The table below gives the surface energy and mean nearest-neighbour distance of 12 films that contain silicon. All values were calculated with PET-MAD-S 1.6 in UPET.

```
crystal         crystal structure    film  surface energy (J/m²)  mean nearest-neighbour distance (Å)
Zr2Si(101)                 I4/mcm   8.2 Å                  2.043                               2.7430
NiPtSi2(010)               Pmc2_1  17.6 Å                  2.367                               2.3141
ZnSiBi2(11-20)                R3m   6.8 Å                  0.285                               2.6407
Zr2SiGe(100)               Pmn2_1   5.7 Å                  1.770                               2.5854
ZrTiSi2(010)               Pmc2_1   5.2 Å                  2.352                               2.4997
VSi2(11-20)                P6_222   7.5 Å                  2.402                               2.4386
TiSi2(001)                   Fddd   6.4 Å                  1.967                               2.4977
TiNbSi4(110)                 F222   8.4 Å                  2.588                               2.4809
SiGeO4(001)                  P2_1   7.0 Å                  1.705                               1.6197
SiO2(100)                P4_12_12   7.5 Å                  0.621                               1.6142
CoRuSi2(110)               P4/mmm   4.1 Å                  1.555                               2.3531
BaSi2(110)               I4_1/amd   8.3 Å                  0.608                               2.6573
```

The surface energy ranges from 0.285 J/m² for ZnSiBi2(11-20) to 2.588 J/m² for TiNbSi4(110). For this set of crystals, the mean nearest-neighbour distance and the surface energy appear to vary independently of each other. The mean surface energy is 2.302 J/m² for the 3 crystals that contain titanium and 1.484 J/m² for all others.